We calculated the electron affinity, ionisation energy and minimum direct gap of 12 films that contain hafnium with PBEsol as implemented in VASP, and the table that follows reports the values obtained. The crystal structures were taken from an earlier relaxation with PBE.

<table>
<tr><th>crystal</th><th>crystal structure</th><th>film</th><th>electron affinity (eV)</th><th>ionisation energy (eV)</th><th>minimum direct gap (eV)</th></tr>
<tr><td>Y2HfO5(001)</td><td>Cmcm</td><td>16.3 Å</td><td>1.2</td><td>4.4</td><td>3.33</td></tr>
<tr><td>SrHfO3(100)</td><td>I4/mcm</td><td>11.6 Å</td><td>2.2</td><td>6.0</td><td>3.79</td></tr>
<tr><td>HfO2(100)</td><td>P4_2/nmc</td><td>5.4 Å</td><td>2.3</td><td>4.8</td><td>2.56</td></tr>
<tr><td>ZrHfO4(010)</td><td>Pmmn</td><td>3.6 Å</td><td>2.6</td><td>6.3</td><td>3.72</td></tr>
<tr><td>Li2HfF6(11-20)</td><td>P-31m</td><td>10.1 Å</td><td>2.9</td><td>7.6</td><td>4.72</td></tr>
<tr><td>HfAl2PbO6(11-20)</td><td>P-3m1</td><td>7.0 Å</td><td>3.0</td><td>4.7</td><td>1.75</td></tr>
<tr><td>HfTiO4(100)</td><td>Pmn2_1</td><td>3.9 Å</td><td>3.4</td><td>7.6</td><td>4.22</td></tr>
<tr><td>HfTi2Si3C6(010)</td><td>Cm</td><td>14.5 Å</td><td>3.8</td><td>4.2</td><td>0.86</td></tr>
<tr><td>HfSiO4(110)</td><td>I4_1/amd</td><td>7.0 Å</td><td>3.8</td><td>7.9</td><td>4.11</td></tr>
<tr><td>HfGeO4(001)</td><td>I4_1/a</td><td>10.6 Å</td><td>4.2</td><td>7.6</td><td>3.60</td></tr>
<tr><td>HfSnO4(010)</td><td>Cmmm</td><td>6.9 Å</td><td>5.1</td><td>7.6</td><td>2.54</td></tr>
<tr><td>HfTiS4(010)</td><td>Pc</td><td>17.9 Å</td><td>5.5</td><td>5.9</td><td>0.45</td></tr>
</table>

As a rule, though not without exceptions, the crystals with a higher ionisation energy are also those with a larger minimum direct gap. Not all crystals follow the trend, as HfSnO4(010) and SrHfO3(100) show. The ionisation energy is higher for HfSnO4(010) (7.6 eV versus 6.0 eV), but the minimum direct gap of HfSnO4(010), 2.54 eV, is smaller than that of SrHfO3(100), 3.79 eV. The same kind of deviation also occurs for HfTiS4(010) relative to Y2HfO5(001), where a higher ionisation energy (5.9 eV versus 4.4 eV) is accompanied by a minimum direct gap that is smaller (0.45 eV versus 3.33 eV). SrHfO3(100) and HfTiS4(010) have nearly the same ionisation energy, 6.0 eV and 5.9 eV, but clearly different values of minimum direct gap, namely 3.79 eV and 0.45 eV.